## Change in volume per atom and distance to the site's neighbours in a set of bromine-doped crystals

The table below gives the change in volume per atom and distance to the site's neighbours of 11 bromine-doped crystals. I calculated all values with r2SCAN in the unnamed plane-wave code.

```
crystal     crystal structure                      defect  change in volume (%)  mean distance to neighbours (Å)
Ge                    diamond  Br-doped, cell of 54 atoms                 2.128                             2.78
MgZnSe2                  R-3m  Br-doped, cell of 52 atoms                 0.774                             2.89
In2CuAsSe2              I-4m2  Br-doped, cell of 30 atoms                 2.485                             2.91
Y2TaNbO8                   C2  Br-doped, cell of 24 atoms                 8.028                             2.56
CdHg2Te3                 P3m1  Br-doped, cell of 24 atoms                 1.523                             3.08
BaTe                CsCl type  Br-doped, cell of 32 atoms                -0.862                             3.73
Fe2O3                    R-3c  Br-doped, cell of 40 atoms                16.070                             2.29
LaNiO3                   R-3c  Br-doped, cell of 40 atoms                 4.987                             2.23
WSi2                   P6_222  Br-doped, cell of 27 atoms                 2.904                             2.73
Cu3AsS4                Pmn2_1  Br-doped, cell of 32 atoms                 2.396                             2.61
C                     diamond  Br-doped, cell of 54 atoms                 5.220                             1.95
```

At 16.070 %, the change in volume per atom of Br-doped Fe2O3 is the largest in the set. The smallest change in volume per atom belongs to Br-doped BaTe, with -0.862 %. The table shows a general trend of smaller distances to the site's neighbours in crystals with larger changes in volume per atom. The tendency does not hold for Br-doped In2CuAsSe2 and Br-doped Ge. The change in volume per atom is 2.485 % for Br-doped In2CuAsSe2 and 2.128 % for Br-doped Ge, so it is larger for Br-doped In2CuAsSe2, whereas the distance to the site's neighbours of Br-doped In2CuAsSe2 (2.91 Å) is larger than that of Br-doped Ge (2.78 Å). Br-doped Y2TaNbO8 and Br-doped LaNiO3 form another exception. In my results the change in volume per atom of Br-doped Y2TaNbO8 is 8.028 % and that of Br-doped LaNiO3 is 4.987 %, making it the larger change in volume per atom of the two. The distance to the site's neighbours of Br-doped Y2TaNbO8, however, is 2.56 Å, which is larger than the 2.23 Å found for Br-doped LaNiO3. Taking the 3 crystals that contain oxygen as a group, I obtain a mean change in volume per atom of 9.695 %, against 2.071 % for all other entries.